The data set covers 9 point defects in crystals that contain molybdenum. Their distance to the site's neighbours, density of states near the Fermi level and change in volume per atom are computed values, from PBE calculations run in Quantum ESPRESSO.

| crystal | crystal structure | defect | mean distance to neighbours (Å) | DOS within 0.4 eV of the Fermi level (states/eV per atom) | change in volume (%) |
|---|---|---|---|---|---|
| TaMo | Cmmm | 25% Fe | 2.774 | 0.8 | −2.8 |
| ZrMo2 | cubic Laves | W-doped, cell of 24 atoms | 3.153 | 0.7 | −1.3 |
| AlPtMo6 | Pm-3 | Si-doped, cell of 32 atoms | 2.753 | 0.7 | −0.4 |
| HfMoC | P3m1 | B-doped, cell of 27 atoms | 2.253 | 0.7 | 0.5 |
| Mo | bcc | 12.5% W | 2.740 | 0.6 | 0.3 |
| HfTiMo2Si4 | Pmm2 | 6.25% Ge | 2.871 | 0.6 | 0.5 |
| W3Mo | Cmmm | 16.7% Zr | 2.854 | 0.6 | 3.4 |
| MoP | WC type | 5.56% S | 2.456 | 0.4 | 0.0 |
| TiMoN2 | P-6 | Bi-doped, cell of 36 atoms | 2.364 | 0.2 | 4.0 |

There is a broad tendency for a larger change in volume per atom to go with a lower density of states near the Fermi level. The trend does not hold for B-doped HfMoC and MoP with 5.56% S. Although B-doped HfMoC has the larger change in volume per atom of the two (0.5 % versus 0.0 %), its density of states near the Fermi level of 0.7 states/eV per atom is higher than that of MoP with 5.56% S (0.4 states/eV per atom). The largest change in volume per atom in the table belongs to Bi-doped TiMoN2 (4.0 %), and the smallest to TaMo with 25% Fe (−2.8 %).